We calculated the maximum shift of a host atom, defect formation energy and outward shift of the neighbours for 19 titanium vacancies with MACE-MPA-0 in MACE, and the results are listed below.

| crystal | crystal structure | defect | max. shift of a host atom (Å) | defect formation energy (eV) | mean outward shift of neighbours (Å) |
|---|---|---|---|---|---|
| TiC | zinc blende | Ti vacancy, cell of 31 atoms | 0.61 | 6.286 | 0.61 |
| Ti2BrN2Cl | – | Ti vacancy (site 2 of 2), sheet, cell of 23 atoms | 0.22 | 8.058 | 0.16 |
| HfTiC2 | R-3m | Ti vacancy, cell of 27 atoms | 0.13 | 7.779 | 0.12 |
| HfTi3CN3 | P4/mmm | Ti vacancy (next to 6 N), cell of 31 atoms | 0.11 | 3.353 | 0.10 |
| ZrTi2N3 | P2/m | Ti vacancy (site 3 of 3), cell of 23 atoms | 0.12 | 3.945 | 0.08 |
| HfTi4N5 | I4/m | Ti vacancy, cell of 29 atoms | 0.11 | 2.987 | 0.07 |
| TiTa3C4 | P4/mmm | Ti vacancy, cell of 31 atoms | 0.07 | 5.503 | 0.07 |
| Ti4MoN5 | C2/m | Ti vacancy (site 1 of 2), cell of 29 atoms | 0.14 | 3.375 | 0.06 |
| Ti3Ta3Al2C4 | P-3m1 | Ti vacancy (3-fold site), cell of 47 atoms | 0.04 | 4.473 | 0.04 |
| Ti4Mo4C5 | Cm | Ti vacancy (site 1 of 3), cell of 25 atoms | 0.10 | 4.461 | 0.02 |
| TiNbB4 | P6/mmm | Ti vacancy, cell of 23 atoms | 0.02 | 4.653 | −0.02 |
| TiNbSi4 | F222 | Ti vacancy, cell of 35 atoms | 0.12 | 3.625 | −0.03 |
| Ti3MoSi8 | C222 | Ti vacancy (site 2 of 2), cell of 35 atoms | 0.11 | 3.245 | −0.03 |
| Ti5TlSe8 | C2/m | Ti vacancy (site 2 of 3), cell of 27 atoms | 0.73 | 2.185 | −0.05 |
| Ti2Si3Ge | C222 | Ti vacancy (site 3 of 3), cell of 23 atoms | 0.15 | 3.278 | −0.06 |
| Ti2Ga | P6_3/mmc | Ti vacancy (11-fold site), cell of 35 atoms | 0.17 | 1.704 | −0.08 |
| TiCoNiSi6 | P3m1 | Ti vacancy, cell of 35 atoms | 0.22 | 2.800 | −0.08 |
| TiSi2 | Cmcm | Ti vacancy, cell of 29 atoms | 0.22 | 3.212 | −0.11 |
| TiZn | CsCl type | Ti vacancy, cell of 31 atoms | 0.19 | 1.249 | −0.19 |

Crystals with a larger outward shift of the neighbours mostly have a higher defect formation energy as well. Here is one case that does not fit: the outward shift of the neighbours is 0.10 Å for the Ti vacancy in HfTi3CN3 and −0.02 Å for the Ti vacancy in TiNbB4, while the defect formation energy is 3.353 eV for the Ti vacancy in HfTi3CN3 and 4.653 eV for the Ti vacancy in TiNbB4, so the Ti vacancy in HfTi3CN3 has the lower defect formation energy of the two. The Ti vacancy in HfTi4N5 and the Ti vacancy in TiNbSi4 are another exception: the Ti vacancy in HfTi4N5 has the larger outward shift of the neighbours (0.07 Å against −0.03 Å), yet its defect formation energy is lower than that of the Ti vacancy in TiNbSi4 (2.987 eV against 3.625 eV). Averaged over the 6 crystals that contain carbon, the outward shift of the neighbours is 0.16 Å. Over all the others, it is −0.02 Å. The outward shift of the neighbours runs from −0.19 Å for the Ti vacancy in TiZn up to 0.61 Å for the Ti vacancy in TiC. For these defect energies, the defects are neutral and the atoms are exchanged with the pure elements.